We calculated the density and volume per atom of 18 crystals of two elements using PBEsol+D3(BJ) as implemented in VASP, and the results are collected in the following table. The mean atomic mass requires no calculation, as it is fixed by the chemical formula.

```
crystal    structure  density (g/cm³)  mean atomic mass (u)  volume per atom (Å³)
LiF        CsCl type              2.8                  13.0                   7.6
Si3N4          P-43m              3.4                  20.0                   9.7
SiO        CsCl type              3.5                  22.0                  10.4
CuO         P4_2/mmc              6.3                  39.8                  10.5
La2O3         P6/mmm              4.9                  65.2                  21.9
HfO2            Pnma             12.3                  70.2                   9.5
HfO2        fluorite             11.2                  70.2                  10.4
CdS      zinc blende              5.0                  72.2                  24.1
PbO2        fluorite             10.7                  79.7                  12.4
TaS2        P6_3/mmc              7.9                  81.7                  17.2
GdO      zinc blende              7.9                  86.6                  18.2
CdSe     zinc blende              5.8                  95.7                  27.4
TaN           P6/mmm             14.5                  97.5                  11.2
TlS        rock salt              8.7                 118.2                  22.6
CdTe     zinc blende              6.1                 120.0                  32.7
BiS        CsCl type              9.4                 120.5                  21.2
Cd3Ir     Cu3Au type             13.0                 132.4                  16.9
HgTe     zinc blende              8.2                 164.1                  33.4
```

In general, a higher mean atomic mass goes along with a larger volume per atom in this set. Not all pairs follow the trend. For TaN, the mean atomic mass is higher than for La2O3 (97.5 u against 65.2 u), while the volume per atom of TaN (11.2 Å³) is smaller than that of La2O3 (21.9 Å³). The mean atomic mass of CdTe (120.0 u) is close to that of BiS (120.5 u), yet the two differ markedly in volume per atom, with 32.7 Å³ against 21.2 Å³.